**The work function, net spin moment per atom and density of states near the Fermi level of films that contain nickel**

In this section we look at 6 films that contain nickel, whose work function, net spin moment per atom and density of states near the Fermi level were calculated with PW91 in SIESTA 5.4.2 and are given in the table below. The crystal structures used here had been relaxed beforehand with PBE.

| crystal | crystal structure | film | work function (eV) | net moment per atom (μB) | DOS within 0.2 eV of the Fermi level (states/eV per atom) |
|---|---|---|---|---|---|
| FeCoNi(11-20) | P3m1 | 3.8 Å | 3.967 | 1.8 | 1.3 |
| MnCoNi2(110) | Pmmm | 8.3 Å | 4.422 | 1.7 | 1.0 |
| Fe2Ni9Pt(0001) | P-3m1 | 18.6 Å | 4.937 | 1.0 | 1.1 |
| Ni3Pt(111) | Cu3Au type | 8.4 Å | 4.972 | 0.7 | 1.7 |
| NiPd(11-20) | R-3m | 8.1 Å | 4.432 | 0.6 | 1.7 |
| La2NiS4(100) | I4/mmm | 9.4 Å | 5.033 | 0.2 | 0.5 |

In the table, FeCoNi(11-20) has the largest net spin moment per atom and La2NiS4(100) the smallest, with values of 1.8 μB and 0.2 μB respectively. The table suggests that the net spin moment per atom generally runs against the work function: crystals whose work function is larger mostly have a net spin moment per atom that is smaller. The tendency does not hold for Fe2Ni9Pt(0001) and NiPd(11-20). With a larger work function (4.937 eV against 4.432 eV), Fe2Ni9Pt(0001) still has a larger net spin moment per atom (1.0 μB against 0.6 μB). With 4.422 eV and 4.432 eV, MnCoNi2(110) and NiPd(11-20) hardly differ in work function, and yet the net spin moment per atom of MnCoNi2(110), 1.7 μB, is clearly distinct from that of NiPd(11-20), 0.6 μB.